For 17 crystals of four elements, we calculated the mean nearest-neighbour distance, density and formation energy with rev-vdW-DF2, using VASP. The results are collected in the table below. The mean atomic mass needs no calculation beyond the formula of each crystal.

| crystal | structure | mean nearest-neighbour distance (Å) | mean atomic mass (u) | density (g/cm³) | formation energy (eV/atom) |
|---|---|---|---|---|---|
| GaInBN3 | P6_3/m | 1.63 | 39.56 | 4.69 | −0.2733 |
| Ga2B2PN3 | P-6m2 | 1.87 | 29.26 | 3.34 | 1.1095 |
| Nb2Si6Ge3C5 | P3m1 | 2.06 | 39.52 | 4.62 | 0.1050 |
| NbPb2SbO6 | Pmm2 | 2.06 | 72.51 | 7.40 | −1.8077 |
| Ti4Te3SeC2 | Amm2 | 2.36 | 67.73 | 5.17 | −0.5373 |
| WMo3Te2S6 | Pm | 2.46 | 76.60 | 6.40 | −0.7940 |
| Ca3As4P2Cl4 | P3m1 | 2.50 | 47.97 | 3.36 | −0.8081 |
| NbW3Se7S | Pm | 2.55 | 102.44 | 8.20 | −0.5656 |
| VMoSn2Se8 | P2/m | 2.56 | 84.67 | 6.05 | −0.3918 |
| Cu2Ge2TeSe3 | Pm | 2.58 | 79.61 | 6.49 | −0.1139 |
| VPtTe2Se2 | P2/m | 2.60 | 109.86 | 7.73 | −0.3598 |
| TaWTeSe3 | P3m1 | 2.61 | 121.55 | 8.99 | −0.5092 |
| Ta2SnSe4S2 | P3m1 | 2.61 | 95.62 | 6.91 | −0.5998 |
| Pt2MoTe3Se3 | P3m1 | 2.62 | 122.87 | 8.77 | −0.2572 |
| KNaAl2Te4 | I422 | 2.86 | 78.31 | 4.29 | −0.7418 |
| YInGe2Te5 | P3m1 | 2.96 | 109.67 | 6.04 | −0.4835 |
| In2BiSbTe6 | Pm | 3.00 | 132.60 | 6.77 | −0.2060 |

Broadly, where the mean nearest-neighbour distance is larger, the mean atomic mass is higher too. Compare KNaAl2Te4 and NbW3Se7S. KNaAl2Te4 has the larger mean nearest-neighbour distance, 2.86 Å against 2.55 Å, yet the mean atomic mass of KNaAl2Te4, at 78.31 u, is lower than the 102.44 u of NbW3Se7S. Looking at the mean nearest-neighbour distance, the largest value belongs to In2BiSbTe6 (3.00 Å) and the smallest to GaInBN3 (1.63 Å).